Below are 7 crystals of space group I422 with their band gap and Poisson's ratio. The values come from calculations with PBEsol, run in VASP.

| crystal | band gap (eV) | Poisson's ratio |
|---|---|---|
| Ta4NiPt | 0.0 | 0.3215 |
| InTlAg2I4 | 0.7 | 0.3286 |
| NaGa2TlTe4 | 0.8 | 0.2584 |
| Al2PbTe4 | 0.8 | 0.2836 |
| SrAl2Te4 | 1.3 | 0.2449 |
| BaAl2Te4 | 1.4 | 0.2441 |
| KNaAl2Te4 | 1.4 | 0.2568 |

- NaGa2TlTe4 and KNaAl2Te4 are close in Poisson's ratio (0.2584 and 0.2568). They are far apart in band gap (0.8 eV and 1.4 eV).
- Crystals with a higher Poisson's ratio mostly have a smaller band gap.
- One exception is InTlAg2I4. It has a higher Poisson's ratio than Ta4NiPt (0.3286 against 0.3215), but a larger band gap (0.7 eV against 0.0 eV).